## Table of density of states near the Fermi level, maximum atomic spin moment and degree of spin polarisation near the Fermi level for crystals of three elements

Here are 14 crystals of three elements with their density of states near the Fermi level, maximum atomic spin moment and degree of spin polarisation near the Fermi level. The values come from PBE calculations run in FLEUR MaX-R8.1.

| crystal | DOS within 0.2 eV of the Fermi level (states/eV per atom) | max. spin moment of an atom (μB) | degree of spin polarisation (%) |
|---|---|---|---|
| Fe2Co3Ni3 (P-4m2) | 0.8 | 2.78 | 57.19 |
| TiAl3O6 (R3) | 0.4 | 0.77 | 100.00 |
| Fe2NiIr (P4/mmm) | 1.2 | 3.05 | 50.45 |
| Co2AgSn (Heusler) | 1.3 | 0.90 | 55.82 |
| Co4Si3Ge (Pm) | 0.5 | 0.35 | 23.10 |
| VCo3N (Pm-3m) | 1.0 | 1.31 | 37.00 |
| Co2NiIr (P3m1) | 1.3 | 1.80 | 24.11 |
| BeFeNi2 (P4/mmm) | 0.5 | 2.62 | 20.70 |
| NbVO4 (Cmmm) | 0.6 | 1.45 | 84.18 |
| VCo2Pb (Heusler) | 1.0 | 1.05 | 89.92 |
| Fe2NiCu (P3m1) | 0.8 | 2.56 | 52.73 |
| Fe2Co3Cu3 (P4mm) | 0.8 | 2.73 | 59.34 |
| Mn3Co2O5 (R-3m) | 0.9 | 4.08 | 24.84 |
| MnPtO4 (Cmmm) | 0.3 | 2.61 | 32.83 |

Fe2NiCu and MnPtO4 have nearly the same maximum atomic spin moment (2.56 μB and 2.61 μB) but clearly different values of density of states near the Fermi level: 0.8 states/eV per atom and 0.3 states/eV per atom. Sorting by maximum atomic spin moment tells little about density of states near the Fermi level. The two look unrelated in this set. For the 4 crystals that contain oxygen, the density of states near the Fermi level averages 0.6 states/eV per atom. The others average 0.9 states/eV per atom.